**Bulk modulus, heat capacity at 300 K and mean nearest-neighbour distance for a set of crystals of the Cu3Au type**

Each row of the table below is one of 10 crystals of the Cu3Au type. The columns give the bulk modulus, heat capacity at 300 K and mean nearest-neighbour distance, which we calculated with PBEsol in VASP 6.6.1.

```
crystal  bulk modulus (GPa)  isobaric heat capacity at 300 K (J/(K·mol of atoms))  mean nearest-neighbour distance (Å)
Cu3Ir                 216.8                                                    24                                2.578
MgPd3                 152.5                                                    25                                2.761
HfIr3                 311.4                                                    25                                2.772
Pd3Ir                 249.2                                                    25                                2.727
Sc3In                  66.3                                                    25                                3.155
CuAu3                 173.0                                                    26                                2.809
Pt3Pb                 205.4                                                    26                                2.877
CaPb3                  43.7                                                    26                                3.441
NaPb3                  38.8                                                    26                                3.429
LaTl3                  54.4                                                    26                                3.389
```

The mean nearest-neighbour distance was largest for CaPb3 at 3.441 Å and smallest for Cu3Ir at 2.578 Å. Next we compared the bulk modulus with the mean nearest-neighbour distance. Crystals with a higher bulk modulus mostly had a smaller mean nearest-neighbour distance, though not in every case. Not all crystals followed this. Compared with Cu3Ir, HfIr3 had a higher bulk modulus, 311.4 GPa against 216.8 GPa, and still a larger mean nearest-neighbour distance, 2.772 Å against 2.578 Å. Likewise, Pt3Pb had a higher bulk modulus than MgPd3 (205.4 GPa versus 152.5 GPa). Its mean nearest-neighbour distance, however, was larger: we obtained 2.877 Å for Pt3Pb and 2.761 Å for MgPd3.